## Crystals that contain silver: bulk modulus, minimum optical phonon frequency and maximum zone-centre phonon frequency without LO shift

For 13 crystals that contain silver, the bulk modulus, minimum optical phonon frequency and maximum zone-centre phonon frequency without LO shift were calculated with PET-OMat-S in UPET and collected in the table below.

| crystal | bulk modulus (GPa) | min. optical phonon at Γ (cm⁻¹) | max. phonon at Γ, no LO shift (cm⁻¹) |
|---|---|---|---|
| Na6LiAgS4 (C2/m) | 27.50 | 59.0 | 500.2 |
| In2Ag3Bi2 (C2/m) | 50.50 | 24.1 | 139.6 |
| In3Ag5 (P-3m1) | 56.92 | 12.9 | 153.3 |
| InAgAu4Sn6 (P3m1) | 58.33 | 21.9 | 151.6 |
| AlGaAg (R-3m) | 59.29 | 31.5 | 229.4 |
| La2AgAuSb4 (P-4m2) | 60.22 | 41.2 | 146.2 |
| TiGa2Ag (P-6m2) | 94.11 | 78.2 | 272.8 |
| Sr2CrAgO4 (P4/mmm) | 96.73 | 72.1 | 580.4 |
| TiGa2Ag (P4/mmm) | 102.78 | 106.2 | 241.5 |
| Al2Cu3Ag3 (Pmm2) | 109.17 | 65.5 | 273.9 |
| AlCu2Ag (Heusler) | 118.10 | 137.4 | 232.4 |
| NiCu4Ag2 (I4mm) | 126.00 | 71.0 | 243.7 |
| Co2AgIr (P4/mmm) | 175.35 | 89.7 | 221.5 |

Where the bulk modulus was higher, the minimum optical phonon frequency was mostly higher too. InAgAu4Sn6 and Na6LiAgS4 did not fit this. The bulk modulus of InAgAu4Sn6 was higher (58.33 GPa against 27.50 GPa), but its minimum optical phonon frequency, 21.9 cm⁻¹, was lower than the 59.0 cm⁻¹ of Na6LiAgS4. Likewise, Al2Cu3Ag3 had a higher bulk modulus than TiGa2Ag (P-6m2), 109.17 GPa compared with 94.11 GPa. Its minimum optical phonon frequency, at 65.5 cm⁻¹, was nevertheless lower than the 78.2 cm⁻¹ recorded for TiGa2Ag (P-6m2).